### Data brief: band gap and maximum atomic spin moment of crystals that contain chlorine

Below are band gap and maximum atomic spin moment of 9 crystals that contain chlorine. None of the values is measured. They were computed in VASP 6.6.1 with r2SCAN. The mean atomic mass column needs no calculation. The formula alone fixes it.

| crystal | structure | mean atomic mass (u) | band gap (eV) | max. spin moment of an atom (μB) |
|---|---|---|---|---|
| TiClF3 | cubic perovskite | 28 | 0.0 | 0.444 |
| Rb2CuBr2Cl2 | Cmce | 66 | 0.8 | 0.523 |
| Rb2ZnCuCl6 | P-3m1 | 51 | 0.0 | 0.551 |
| NiCl3 | R-3c | 41 | 0.0 | 0.963 |
| CsRbNi2Cl6 | P-6m2 | 55 | 2.2 | 1.576 |
| Rb2ZnCoCl6 | P-3m1 | 51 | 0.0 | 2.588 |
| Na6MnCl8 | Fm-3m | 32 | 3.7 | 4.532 |
| K6MnCl8 | Fm-3m | 38 | 4.0 | 4.547 |
| MnH4Cl2O2 | C2/m | 18 | 3.0 | 4.554 |

The 3 crystals that contain manganese have a mean band gap of 3.6 eV. The others average 0.5 eV. Sorting by maximum atomic spin moment roughly sorts by band gap too. The crystals with a larger maximum atomic spin moment mostly show a larger band gap. Rb2ZnCoCl6 and Rb2CuBr2Cl2 form an exception. Rb2ZnCoCl6 has a larger maximum atomic spin moment (2.588 μB against 0.523 μB). Its band gap is smaller all the same (0.0 eV against 0.8 eV).